Listed below are the band gaps of 9 crystals that contain oxygen, as calculated with WC in GPAW 26.7.0. The crystal structures had previously been relaxed with PBE. The mean atomic mass is not a result of the calculations but follows directly from the chemical formula.

| crystal | structure | band gap (eV) | mean atomic mass (u) |
|---|---|---|---|
| TaPb2BiO6 | Fm-3m | 0.6 | 90.03 |
| ZrMoO2 | P-6 | 0.0 | 54.79 |
| HfGeO4 | P2/c | 3.1 | 52.52 |
| BaWO4 | I4_1/a | 4.6 | 64.19 |
| GaSbO4 | P3_121 | 2.2 | 42.58 |
| KSbP2O8 | R-3 | 2.8 | 29.23 |
| Lu2GaInO6 | P-3m1 | 1.1 | 63.05 |
| Ba2TaFeO6 | P4/mmm | 0.0 | 60.74 |
| Re2MoO9 | P4/mmm | 0.0 | 51.03 |

Within this set, the mean atomic mass cannot be inferred from the band gap, as no clear trend connects the two.